# Table of electron affinity, energy above the bulk, minimum direct gap and layer spacing for sheets that contain selenium

PBE+D3(BJ) calculations in GPAW 26.7.0 supply the electron affinity, energy above the bulk, minimum direct gap and layer spacing for the 14 sheets that contain selenium of this table.

| crystal | form | electron affinity (eV) | energy above the bulk (J/m²) | minimum direct gap (eV) | layer spacing (Å) |
|---|---|---|---|---|---|
| ZrSn3Se8 | 2 layers | 5.69 | 0.39 | 0.33 | 6.048 |
| Bi4Te3Se3 | 2 layers | 4.70 | 0.42 | 0.55 | 9.864 |
| Bi2Se3 | 2 layers | 5.06 | 0.41 | 0.52 | 9.530 |
| Hf2Se3S | 3 layers | 5.12 | 0.44 | 0.50 | 6.040 |
| HfSe2 | 5 layers | 5.10 | 0.48 | 1.37 | 6.081 |
| HfSnSe4 | 2 layers | 5.21 | 0.40 | 0.90 | 6.128 |
| ZrHfSe4 | 4 layers | 5.21 | 0.46 | 0.24 | 6.061 |
| Y2Se3 | 2 layers | 4.71 | 0.34 | 2.36 | 9.488 |
| Sn4TeSe4S3 | 2 layers | 5.26 | 0.38 | 0.64 | 6.040 |
| ZrSeS | 5 layers | 5.28 | 0.47 | 1.15 | 5.892 |
| SnSe2 | 4 layers | 5.27 | 0.37 | 0.88 | 6.019 |
| ZrHfSnSe6 | 2 layers | 5.39 | 0.40 | 0.82 | 6.132 |
| NaSbTeSe | 2 layers | 4.47 | 0.55 | 0.22 | 12.457 |
| ZrSe2 | 4 layers | 5.29 | 0.49 | 1.02 | 6.039 |

- ZrSn3Se8 has the largest electron affinity in the table (5.69 eV). The smallest belongs to NaSbTeSe (4.47 eV).
- Where the layer spacing is larger, the electron affinity is usually smaller.
- ZrHfSnSe6 has a larger layer spacing than Hf2Se3S (6.132 Å against 6.040 Å). Its electron affinity, at 5.39 eV, is nevertheless larger than the 5.12 eV of Hf2Se3S.
- Averaged over the 3 crystals that contain tellurium, the electron affinity is 4.81 eV, against 5.21 eV for the rest.